### Computed distance to the site's neighbours and substitution energy of point defects in crystals that contain arsenic

Below are the distance to the site's neighbours and substitution energy of 11 point defects in crystals that contain arsenic. All values were calculated at the PET-OMat-S level with UPET.

```
crystal          crystal structure                            defect  mean distance to neighbours (Å)  substitution energy (eV)
Bi2Sb2As2Te7Se2                  –  I-doped, sheet, cell of 30 atoms                             3.30                     0.106
GaAlAs2                     Pmn2_1        Pb-doped, cell of 32 atoms                             2.75                     1.746
AlGaIn2As2P2                  Fmm2        Pb-doped, cell of 32 atoms                             2.72                     1.772
Al8SbAs7                        C2        Sn-doped, cell of 32 atoms                             2.69                     1.071
Nb6AsP5                         Cm        Zr-doped, cell of 36 atoms                             2.63                    -0.517
Al3InAs3P                       Cm        Cd-doped, cell of 32 atoms                             2.63                     0.572
Al2AsP                        P3m1        Sn-doped, cell of 36 atoms                             2.60                     1.374
Rh2As                 antifluorite        Sb-doped, cell of 24 atoms                             2.59                     0.596
Al2SbAs                         Cm        Si-doped, cell of 24 atoms                             2.48                     1.456
Cd2Sn2AsP3                      C2        Al-doped, cell of 32 atoms                             2.47                    -0.446
Ga3Sb2As                      P3m1         N-doped, cell of 24 atoms                             2.13                     1.767
```

Within this table, knowing the distance to the site's neighbours of a crystal tells one little about its substitution energy. For the 3 crystals that contain gallium, the substitution energy averages 1.762 eV. The remaining crystals average 0.526 eV. The highest substitution energy in the table belongs to Pb-doped AlGaIn2As2P2 (1.772 eV), and the lowest to Zr-doped Nb6AsP5 (-0.517 eV). With distances to the site's neighbours of 2.63 Å and 2.59 Å, Zr-doped Nb6AsP5 and Sb-doped Rh2As hardly differ in this respect, whereas their substitution energies of -0.517 eV and 0.596 eV do. The defect energies are for neutral defects, with atoms exchanged against the pure elements.